Band gap and electron affinity of films that contain indium

For 12 films that contain indium we calculated the band gap and electron affinity with PBE, using Quantum ESPRESSO. The results are collected in the table below.

```json
[
  {"crystal": "Sc3Al2InN6(11-20)", "crystal structure": "–", "film": "9 Å, In at the surface", "band gap (eV)": 0.5, "electron affinity (eV)": 3.240},
  {"crystal": "Sc2AlInN4(010)", "crystal structure": "C2/m", "film": "6.4 Å", "band gap (eV)": 0.5, "electron affinity (eV)": 3.442},
  {"crystal": "AlIn2Cu3O6(010)", "crystal structure": "C2/m", "film": "4.8 Å", "band gap (eV)": 0.3, "electron affinity (eV)": 4.006},
  {"crystal": "InCuSeS(010)", "crystal structure": "Cc", "film": "4.0 Å", "band gap (eV)": 1.4, "electron affinity (eV)": 4.033},
  {"crystal": "GaIn3Sb4(010)", "crystal structure": "Cm", "film": "11.5 Å", "band gap (eV)": 0.5, "electron affinity (eV)": 4.038},
  {"crystal": "NbInO4(001)", "crystal structure": "P2/c", "film": "7.8 Å", "band gap (eV)": 2.5, "electron affinity (eV)": 4.093},
  {"crystal": "InAuTe2(11-20)", "crystal structure": "R3m", "film": "9.3 Å", "band gap (eV)": 0.8, "electron affinity (eV)": 4.245},
  {"crystal": "AgInTe2(100)", "crystal structure": "P-42_1m", "film": "14.7 Å", "band gap (eV)": 0.8, "electron affinity (eV)": 4.265},
  {"crystal": "AlInCu2O4(010)", "crystal structure": "C2/m", "film": "4.6 Å", "band gap (eV)": 0.4, "electron affinity (eV)": 4.336},
  {"crystal": "InN(11-20)", "crystal structure": "wurtzite", "film": "3.6 Å", "band gap (eV)": 1.1, "electron affinity (eV)": 4.398},
  {"crystal": "In3P2N(110)", "crystal structure": "–", "film": "13 Å, N at the surface", "band gap (eV)": 0.2, "electron affinity (eV)": 4.610},
  {"crystal": "In2Ge2O7(110)", "crystal structure": "C2/m", "film": "15.9 Å", "band gap (eV)": 1.5, "electron affinity (eV)": 5.899}
]
```

Knowing the band gap of a crystal in this set does not tell you much about its electron affinity. The electron affinity spans a range from 3.240 eV for Sc3Al2InN6(11-20) up to 5.899 eV for In2Ge2O7(110).